## Minimum direct gap, mean nearest-neighbour distance, surface energy and ionisation energy computed for films that contain silver

For 15 films that contain silver, the minimum direct gap, mean nearest-neighbour distance, surface energy and ionisation energy were calculated at the r2SCAN level using the unnamed plane-wave code. The results are collected in the following table.

```
crystal,crystal structure,film,minimum direct gap (eV),mean nearest-neighbour distance (Å),surface energy (J/m²),ionisation energy (eV)
LiAgF4(001),P2_1/c,4.0 Å,2.0,1.874,0.3,8.631
Ag2SeO4(001),Fddd,12.5 Å,1.1,1.858,0.4,6.520
AlAgHg2S4(100),I-42m,8.6 Å,1.9,2.318,0.4,6.490
Ag2CO3(001),P2_1/m,14.8 Å,1.2,1.576,0.5,6.477
Ag2SO3(001),P2_1/c,9.4 Å,3.3,1.761,0.4,6.213
InAgS2(010),Pna2_1,4.1 Å,2.6,2.406,0.4,6.173
Ag3AsS4(100),Pmn2_1,7.7 Å,1.8,2.290,0.3,6.011
AgCl(001),rock salt,11.1 Å,2.7,2.739,0.2,5.803
Ag6TeO6(10-11),R-3,10.0 Å,0.5,2.057,0.5,5.582
Ag2GeO3(100),Pmmn,9.1 Å,0.3,1.886,0.7,5.521
BeAg2SnSe4(100),I-4,5.9 Å,0.5,2.372,0.6,5.498
BeAg2SnS4(100),I-4,8.4 Å,1.7,2.213,0.8,5.391
SrAgBiSe3(010),P2_1/m,4.2 Å,1.9,2.697,0.4,5.294
Cd2Ag3BiO6(010),C2/m,10.1 Å,0.2,2.104,0.6,5.177
BaAgSeF(100),P4/nmm,4.3 Å,1.6,2.590,0.6,4.313
```

In general, the larger the minimum direct gap, the lower the surface energy, although the trend is not strict. An exception: BeAg2SnS4(100) has a larger minimum direct gap than Ag6TeO6(10-11) (1.7 eV and 0.5 eV), but the surface energy of BeAg2SnS4(100), 0.8 J/m², is higher than that of Ag6TeO6(10-11), 0.5 J/m². Averaged over the 5 crystals that contain sulfur, the minimum direct gap is 2.3 eV, compared with 1.2 eV for the remaining crystals.